This table covers 10 crystals of space group P-62m that contain phosphorus. For each one it gives the lattice parameter a, bulk modulus and density. We calculated these with PET-OMat-S, using UPET 0.3.1.

\begin{tabular}{lrrr}
\hline
crystal & a (Å) & bulk modulus (GPa) & density (g/cm³) \\
\hline
NiReP & 5.76 & 256 & 12.7 \\
Mn3Co3AsP2 & 5.90 & 168 & 7.4 \\
Mn3Ni3AsP2 & 5.93 & 128 & 7.3 \\
CrFeNi2P2 & 5.81 & 179 & 7.1 \\
V6As5P & 5.68 & 145 & 6.6 \\
MgAgP & 6.83 & 79 & 5.1 \\
MgCuP & 6.36 & 95 & 4.4 \\
Ba2NaLiP2 & 7.89 & 34 & 3.7 \\
SrLiP & 7.35 & 43 & 3.1 \\
CaLiP & 6.99 & 49 & 2.2 \\
\hline
\end{tabular}

NiReP has the highest density in the table, at 12.7 g/cm³. CaLiP has the lowest density, at 2.2 g/cm³. In most cases, a higher bulk modulus goes with a higher density. There may be exceptions.

CaLiP does not fit the trend when compared with Ba2NaLiP2. It has the higher bulk modulus of the two (49 GPa and 34 GPa). However, its density is lower (2.2 g/cm³ and 3.7 g/cm³). Taking only the 3 crystals that contain nickel, the mean density is 9.0 g/cm³. Taking all the others, it is 4.6 g/cm³.